**Volume per atom, net spin moment per atom and degree of spin polarisation near the Fermi level across a set of crystals of three elements**

Below, 11 crystals of three elements are compared by their volume per atom, net spin moment per atom and degree of spin polarisation near the Fermi level, each calculated with PBEsol as implemented in VASP.

```
crystal	volume per atom (Å³)	net moment per atom (μB)	degree of spin polarisation (%)
Fe2MoB4 (Immm)	8.104	0.2	62.0
Al2Co3Ni3 (P-6m2)	10.943	0.6	75.0
ZnCuO2 (I-42d)	11.543	0.2	37.8
Co4WMo (F-43m)	11.590	0.3	12.1
Co3IrSi4 (Pm)	11.981	0.1	18.4
Co4GeSn (P-6m2)	12.224	0.3	44.6
Mn3Hg2O5 (I4/mmm)	12.677	1.1	23.8
PrRu3B2 (P6/mmm)	12.783	0.2	48.9
AlCu2Mo (F-43m)	13.278	0.3	13.7
ZrCoGe2 (Pmc2_1)	15.761	0.0	6.2
MoPbS4 (Cmmm)	23.253	0.1	11.7
```

In this set the volume per atom and the degree of spin polarisation near the Fermi level pull in opposite directions: where the volume per atom is larger, the degree of spin polarisation near the Fermi level is mostly lower. Still, there are departures from the trend, such as PrRu3B2 and Co4WMo. Here PrRu3B2 has the larger volume per atom, at 12.783 Å³ against 11.590 Å³, while its degree of spin polarisation near the Fermi level is higher, at 48.9 % against 12.1 %. The degree of spin polarisation near the Fermi level spans from 6.2 % for ZrCoGe2 up to 75.0 % for Al2Co3Ni3.